Values of lattice parameter a and bulk modulus for a set of crystals of the CsCl type

For 10 crystals of the CsCl type, I calculated the lattice parameter a and bulk modulus with AM05 in SIESTA, and the results are in the table below. The mean atomic mass in the table is not a calculated result. It follows directly from the formula.

| crystal | a (Å) | bulk modulus (GPa) | mean atomic mass (u) |
|---|---|---|---|
| HfAu | 3.35 | 166 | 187.7 |
| LuAu | 3.48 | 115 | 186.0 |
| CsAu | 4.20 | 14 | 164.9 |
| SrTl | 4.05 | 28 | 146.0 |
| HfCu | 3.19 | 153 | 121.0 |
| CsBr | 4.31 | 14 | 106.4 |
| CsCl | 4.13 | 17 | 84.2 |
| ScAg | 3.38 | 94 | 76.4 |
| LiAg | 3.12 | 54 | 57.4 |
| FeCo | 2.80 | 228 | 57.4 |

Averaged over the 3 crystals that contain caesium, the bulk modulus comes to 15 GPa. For the rest it is 120 GPa. Broadly speaking, a crystal with a larger lattice parameter a has a lower bulk modulus, but the pattern is not strict. Compare HfAu with LiAg. The lattice parameter a of HfAu is larger (3.35 Å against 3.12 Å), and still its bulk modulus of 166 GPa is higher than that of LiAg, which is 54 GPa.